Elastic constant C12 and elastic constant C13 of crystals of space group R-3m from calculation

The following table gives elastic constant C12 and elastic constant C13 for 8 crystals of space group R-3m. The values were obtained with LDA, as implemented in GPAW.

```
crystal  C12 (GPa)  C13 (GPa)
ScGaN2       148.9     124.86
SrCdO2       105.8      84.64
KScO2         70.1      52.00
NaInF4        75.9      47.98
KYO2          62.5      44.12
KLaO2         65.8      39.95
Si3Sn         50.5      39.64
RbYS2         27.3      31.51
```

Among these crystals, the elastic constant C12 is highest for ScGaN2, at 148.9 GPa, and lowest for RbYS2, at 27.3 GPa. The elastic constant C13 and the elastic constant C12 tend to rise together: a higher elastic constant C13 usually comes with a higher elastic constant C12. KScO2 and NaInF4 run against this tendency. The elastic constant C13 is 52.00 GPa for KScO2 and 47.98 GPa for NaInF4, but the elastic constant C12 of KScO2, 70.1 GPa, is lower than that of NaInF4, 75.9 GPa. Along KScO2 70.1 GPa, KYO2 62.5 GPa, KLaO2 65.8 GPa, where a single element moves down its group, the elastic constant C12 goes up at some steps and down at others.